The table lists 12 films that contain nickel together with their surface energy and net spin moment per atom, calculated with PBE in VASP 6.6.1.

```
crystal        crystal structure    film  surface energy (J/m²)  net moment per atom (μB)
NiMoSi(110)         half-Heusler   7.9 Å                    1.7                       0.2
Ni2Au(100)                  C2/m  13.1 Å                    0.9                       0.4
TiNiO3(10-11)                R-3   8.4 Å                    1.1                       0.4
NiPt(11-20)              WC type   8.2 Å                    1.9                       0.6
Ni2Pd(10-10)           CdI2 type   4.6 Å                    1.8                       0.6
Ni5Pt(100)                  Cmmm   7.2 Å                    2.1                       0.6
MnAl2Ni(110)              P4/mmm   9.9 Å                    1.8                       0.6
CrNiTe2(010)                Imm2  17.1 Å                    0.7                       0.8
BeFeNi2(110)              P4/mmm   3.6 Å                    2.3                       0.9
FeNi(001)                   Cccm   8.7 Å                    2.2                       1.7
Fe3CoNi2(110)               Pmmm   8.2 Å                    2.1                       1.9
Fe3Ni2(010)                 Fmmm   7.6 Å                    2.2                       1.9
```

Of all crystals listed, BeFeNi2(110) has the highest surface energy (2.3 J/m²) and CrNiTe2(010) the lowest (0.7 J/m²). A larger net spin moment per atom goes, as a rule, with a higher surface energy. The tendency does not hold for CrNiTe2(010) and NiMoSi(110). With a net spin moment per atom of 0.8 μB, CrNiTe2(010) exceeds NiMoSi(110) (0.2 μB), but the surface energy of CrNiTe2(010), 0.7 J/m², is lower than that of NiMoSi(110), 1.7 J/m². The 4 crystals that contain iron have a mean surface energy of 2.2 J/m². For the remaining crystals the mean is 1.5 J/m².